Calculated density and formation energy of crystals of space group P422

We list 9 crystals of space group P422 in the table below. Each row shows the density and formation energy of one crystal. These values were computed with PBE in VASP.

```json
[
  {"crystal": "TaSbS8", "density (g/cm³)": 4.186, "formation energy (eV/atom)": -0.2242},
  {"crystal": "CaAl4PbSe8", "density (g/cm³)": 4.440, "formation energy (eV/atom)": -1.0012},
  {"crystal": "TaVS8", "density (g/cm³)": 4.444, "formation energy (eV/atom)": -0.4578},
  {"crystal": "SrAl4PbTe8", "density (g/cm³)": 5.038, "formation energy (eV/atom)": -0.6418},
  {"crystal": "HfWS8", "density (g/cm³)": 5.343, "formation energy (eV/atom)": -0.4962},
  {"crystal": "WSnTe8", "density (g/cm³)": 6.231, "formation energy (eV/atom)": 0.0481},
  {"crystal": "TiWTe8", "density (g/cm³)": 6.980, "formation energy (eV/atom)": -0.1937},
  {"crystal": "Mn2ZnIn8Cu", "density (g/cm³)": 7.576, "formation energy (eV/atom)": 0.0568},
  {"crystal": "Mn2In8NiCu", "density (g/cm³)": 7.806, "formation energy (eV/atom)": 0.0115}
]
```

No crystal in the table has a formation energy above that of Mn2ZnIn8Cu, which is 0.0568 eV/atom. None has a formation energy below that of CaAl4PbSe8, which is −1.0012 eV/atom. In most cases, the crystal with the higher formation energy also has the higher density. TaSbS8 and SrAl4PbTe8 form an exception. TaSbS8 has the higher formation energy of the two, with −0.2242 eV/atom against −0.6418 eV/atom. Its density, however, is lower, with 4.186 g/cm³ against 5.038 g/cm³. PBE tends to overestimate volumes slightly. The densities it gives are thus slightly low.